### Crystals of space group R-3m compared by density of states at the Fermi level and volume per atom

We calculated the density of states at the Fermi level and volume per atom of 7 crystals of space group R-3m with LDA, running the calculations in the unnamed code. The table gathers the results. Unlike the other values, the mean atomic mass is simply worked out from the formula of each crystal.

```
crystal  DOS at the Fermi level (states/eV per atom)  mean atomic mass (u)  volume per atom (Å³)
Hg6As3P                                        0.497                   146                24.685
Zn6As3P                                        0.176                    65                18.621
Al7Pb                                          0.380                    50                18.160
Al7In                                          0.403                    38                17.085
MgAl7                                          0.389                    27                16.445
Al7Ga                                          0.426                    32                16.150
ZnAl7                                          0.379                    32                15.527
```

Scanning the volume per atom column, you will find the largest value for Hg6As3P, at 24.685 Å³, and the smallest for ZnAl7, at 15.527 Å³. There is a tendency here, though not a strict law. A larger volume per atom generally goes with a higher mean atomic mass. The trend breaks for MgAl7 and ZnAl7: MgAl7 has a larger volume per atom (16.445 Å³, against 15.527 Å³ for ZnAl7), but the mean atomic mass of MgAl7 is lower, at 27 u against 32 u. Keep in mind that LDA tends to give volumes a little smaller than measured, which makes the densities slightly too high.